# Band gap, ionisation energy and layer spacing in a set of sheets that contain tungsten

Calculations with rVV10, run in the unnamed code, provide the band gap, ionisation energy and layer spacing of the 8 sheets that contain tungsten listed below.

| crystal | form | band gap (eV) | ionisation energy (eV) | layer spacing (Å) |
|---|---|---|---|---|
| WMoTe3S | 2 layers | 0.97 | 5.2 | 7.156 |
| WTe2 | 2 layers | 0.97 | 4.8 | 7.136 |
| WMoTe2S2 | 2 layers | 0.85 | 5.1 | 6.931 |
| WSe2 | 3 layers | 1.11 | 5.0 | 6.603 |
| WMoSe4 | 2 layers | 1.13 | 5.2 | 6.589 |
| ZnWO4 | 2 layers | 3.18 | 7.7 | 6.368 |
| HfW2O8 | 3 layers | 3.66 | 9.0 | 5.870 |
| Ag2WSe4 | 2 layers | 1.01 | 5.3 | 5.230 |

As a rule, those crystals whose layer spacing is larger have an ionisation energy that is lower. Not every crystal fits. WMoTe3S has a larger layer spacing than WSe2 (7.156 Å against 6.603 Å), but a higher ionisation energy (5.2 eV against 5.0 eV). The ionisation energy is highest for HfW2O8, with 9.0 eV, and lowest for WTe2, with 4.8 eV.